This table covers 6 crystals of space group P6/mmm that contain zinc. For each crystal it gives volume per atom and band gap, as calculated with PBE+D3(BJ) in VASP 6.6.1.

| crystal | volume per atom (Å³) | band gap (eV) |
|---|---|---|
| LiZn2 | 14.2 | 0.000 |
| NaZn2 | 17.8 | 0.000 |
| Cs2Zn3SN2 | 29.1 | 0.402 |
| Cs2Zn3N2O | 29.2 | 0.000 |
| Cs2Zn3SeN2 | 29.3 | 0.444 |
| Cs2Zn3TeN2 | 29.7 | 0.533 |

In most pairs of crystals, the one with the larger volume per atom also has the larger band gap. Compare Cs2Zn3N2O with Cs2Zn3SN2. The volume per atom of Cs2Zn3N2O is larger: 29.2 Å³ against 29.1 Å³. The band gap of Cs2Zn3N2O is smaller: 0.000 eV against 0.402 eV.

Compare Cs2Zn3SN2 and Cs2Zn3N2O. Their volume per atom is almost equal: 29.1 Å³ and 29.2 Å³. Their band gap is not: 0.402 eV and 0.000 eV. The volume per atom ranges from 14.2 Å³ for LiZn2 to 29.7 Å³ for Cs2Zn3TeN2. One element moves down its group in Cs2Zn3SN2 29.1 Å³, Cs2Zn3SeN2 29.3 Å³, Cs2Zn3TeN2 29.7 Å³. The volume per atom climbs at every step. Some crystals in this set exist only on paper. Calculations of this kind cannot tell which ones can be made.